Table of shortest interatomic distance, density and width of the top valence band for crystals that contain fluorine

Below are 10 crystals that contain fluorine, each with its shortest interatomic distance, density and width of the top valence band as calculated with PBEsol in the unnamed plane-wave code.

```
crystal	structure	shortest distance (Å)	density (g/cm³)	top valence band width (eV)
BaZnBO3F	P-6	1.38	4.96	0.6
LiF	rock salt	2.00	2.68	1.0
ScF3	ReO3 type	2.01	2.60	0.6
KZnF3	cubic perovskite	2.03	4.03	1.8
ZnF2	rutile	2.03	4.93	1.2
Rb2LiTlF6	Fm-3m	2.08	5.36	0.1
CdF2	fluorite	2.33	6.40	0.5
BaF2	P6_3/mmc	2.52	5.90	0.7
PbBrF	PbFCl type	2.52	8.11	1.3
BaF2	Pnma	2.58	5.56	0.2
```

The density ranges from 2.60 g/cm³ for ScF3 up to 8.11 g/cm³ for PbBrF. Crystals with a higher density mostly have a larger shortest interatomic distance too. BaZnBO3F and ScF3 go against this. BaZnBO3F has the higher density, 4.96 g/cm³ to 2.60 g/cm³, while its shortest interatomic distance of 1.38 Å is smaller than the 2.01 Å of ScF3. BaZnBO3F and ZnF2 have nearly the same density, 4.96 g/cm³ and 4.93 g/cm³, but clearly different shortest interatomic distances: 1.38 Å against 2.03 Å.